None of the numbers in this table were measured. They are the substitution energy, distance to the site's neighbours and change in volume per atom of 9 point defects in crystals that contain arsenic, computed with LDA in VASP.

| crystal | crystal structure | defect | substitution energy (eV) | mean distance to neighbours (Å) | change in volume (%) |
|---|---|---|---|---|---|
| GaAl3As4 | R3m | Pb-doped, cell of 32 atoms | 2.1 | 2.695 | 2.52 |
| GaIn2AsP2 | P3m1 | Pb-doped, cell of 24 atoms | 1.5 | 2.704 | 3.73 |
| In6As5P | C222 | Si-doped, cell of 24 atoms | 1.4 | 2.542 | -0.56 |
| AlIn2Sb2As | Imm2 | Ge-doped, cell of 30 atoms | 1.2 | 2.639 | 0.62 |
| AlGaIn2As4 | R3m | Si-doped, cell of 32 atoms | 1.2 | 2.436 | 0.24 |
| BaCdAsF | P4/nmm | Cu-doped, cell of 32 atoms | 0.7 | 2.782 | -1.48 |
| GaInAs2 | P3m1 | Cd-doped, cell of 32 atoms | 0.6 | 2.549 | -0.62 |
| Ta2Nb2AsP3 | C2 | Ti-doped, cell of 32 atoms | -0.3 | 2.506 | -0.22 |
| Sc2ZrAs2Se2 | Pmmm | S-doped, cell of 28 atoms | -0.5 | 2.576 | -0.74 |

The change in volume per atom and the substitution energy are broadly linked, in that crystals with a larger change in volume per atom mostly show a higher substitution energy. Compare Ti-doped Ta2Nb2AsP3 and Cu-doped BaCdAsF: the change in volume per atom is larger for Ti-doped Ta2Nb2AsP3 (-0.22 %, against -1.48 %), while the substitution energy is lower (-0.3 eV, against 0.7 eV). The 3 crystals that contain aluminium have a mean substitution energy of 1.5 eV, while the rest average 0.6 eV. All defects are treated as neutral, with energies given for atoms exchanged with the pure elements.